Computed surface energy, mean nearest-neighbour distance and minimum direct gap for films with (11-20) faces

This table holds calculated surface energy, mean nearest-neighbour distance and minimum direct gap for 11 films with (11-20) faces, obtained with PBEsol in GPAW 26.7.0.

<table>
<tr><th>crystal</th><th>crystal structure</th><th>film</th><th>surface energy (J/m²)</th><th>mean nearest-neighbour distance (Å)</th><th>minimum direct gap (eV)</th></tr>
<tr><td>ZnCdTe2(11-20)</td><td>R3m</td><td>8.9 Å</td><td>0.27</td><td>2.638</td><td>1.598</td></tr>
<tr><td>MgCdTe2(11-20)</td><td>P3m1</td><td>4.6 Å</td><td>0.27</td><td>2.729</td><td>2.613</td></tr>
<tr><td>MgGeN2(11-20)</td><td>P3m1</td><td>8.0 Å</td><td>1.23</td><td>1.867</td><td>0.775</td></tr>
<tr><td>GaP(11-20)</td><td>wurtzite</td><td>9.7 Å</td><td>0.77</td><td>2.349</td><td>1.820</td></tr>
<tr><td>AlAs(11-20)</td><td>wurtzite</td><td>8.0 Å</td><td>0.73</td><td>2.429</td><td>1.621</td></tr>
<tr><td>LaYO3(11-20)</td><td>P3m1</td><td>3.8 Å</td><td>1.02</td><td>2.158</td><td>3.201</td></tr>
<tr><td>BaNa2S2(11-20)</td><td>P-3m1</td><td>9.1 Å</td><td>0.54</td><td>2.795</td><td>2.488</td></tr>
<tr><td>NaLaO2(11-20)</td><td>R-3m</td><td>7.3 Å</td><td>1.01</td><td>2.265</td><td>2.568</td></tr>
<tr><td>YAlN2(11-20)</td><td>R-3m</td><td>8.0 Å</td><td>2.17</td><td>2.059</td><td>0.968</td></tr>
<tr><td>LiGaTe2(11-20)</td><td>R3m</td><td>6.5 Å</td><td>0.25</td><td>2.562</td><td>1.039</td></tr>
<tr><td>LiGaS2(11-20)</td><td>P3m1</td><td>3.8 Å</td><td>0.29</td><td>2.233</td><td>3.173</td></tr>
</table>

For minimum direct gap, the extremes were LaYO3(11-20) at 3.201 eV and MgGeN2(11-20) at 0.775 eV. We saw no clear link between the mean nearest-neighbour distance and the minimum direct gap of these crystals.